### Minimum direct gap, volume per atom and effective hole mass of crystals of three elements

The table lists the minimum direct gap, volume per atom and effective hole mass of 7 crystals of three elements, calculated with PBEsol in Quantum ESPRESSO. The mean atomic mass is not a result of the calculations but follows from the formula.

| crystal | structure | minimum direct gap (eV) | mean atomic mass (u) | volume per atom (Å³) | hole mass (mₑ) |
|---|---|---|---|---|---|
| Ba3Bi2O6 | I4/mmm | 0.903 | 84.18 | 19.1 | 0.2 |
| InTl2I3 | Cmmm | 1.226 | 150.71 | 34.9 | 0.3 |
| RbTaN2 | R-3m | 1.678 | 73.61 | 14.2 | 0.3 |
| AuBiO3 | Ama2 | 1.122 | 90.79 | 14.7 | 0.9 |
| LiNbO3 | C2/m | 3.734 | 29.57 | 11.9 | 1.5 |
| Hf3GeO8 | C2/m | 2.421 | 61.34 | 11.6 | 2.0 |
| YNbO4 | I-4m2 | 2.408 | 40.97 | 14.5 | 2.8 |

The volume per atom ranges from 11.6 Å³ for Hf3GeO8 to 34.9 Å³ for InTl2I3. The volume per atom and the minimum direct gap largely move in opposite directions. Compare InTl2I3 with Ba3Bi2O6: InTl2I3 has the larger volume per atom (34.9 Å³ versus 19.1 Å³) but the larger minimum direct gap (1.226 eV versus 0.903 eV). The volume per atom barely separates AuBiO3 (14.7 Å³) from YNbO4 (14.5 Å³), while the minimum direct gap does: 1.122 eV against 2.408 eV.